Calculated density of states near the Fermi level and distance to the site's neighbours of point defects in crystals that contain arsenic

Values: density of states near the Fermi level and distance to the site's neighbours of 6 point defects in crystals that contain arsenic, obtained from PBEsol calculations run in VASP 6.6.1.

| crystal | crystal structure | defect | DOS within 0.4 eV of the Fermi level (states/eV per atom) | mean distance to neighbours (Å) |
|---|---|---|---|---|
| Al2AsN | Cm | Sn-doped, cell of 32 atoms | 0.11 | 2.15 |
| LaNi2As2 | P4/nmm | Co-doped, cell of 30 atoms | 0.51 | 2.40 |
| Mn3CuAs2 | P4mm | 25% P | 0.62 | 2.45 |
| NiSiAs | half-Heusler | Ga-doped, cell of 24 atoms | 0.53 | 2.50 |
| Ga3SbAsP | P3m1 | 25% Te | 0.15 | 2.69 |
| SrCu4As2 | R-3m | Lu-doped, cell of 28 atoms | 0.22 | 3.18 |

The highest density of states near the Fermi level belongs to Mn3CuAs2 with 25% P (0.62 states/eV per atom), the lowest to Sn-doped Al2AsN (0.11 states/eV per atom). Sorting by density of states near the Fermi level gives no clear order in distance to the site's neighbours.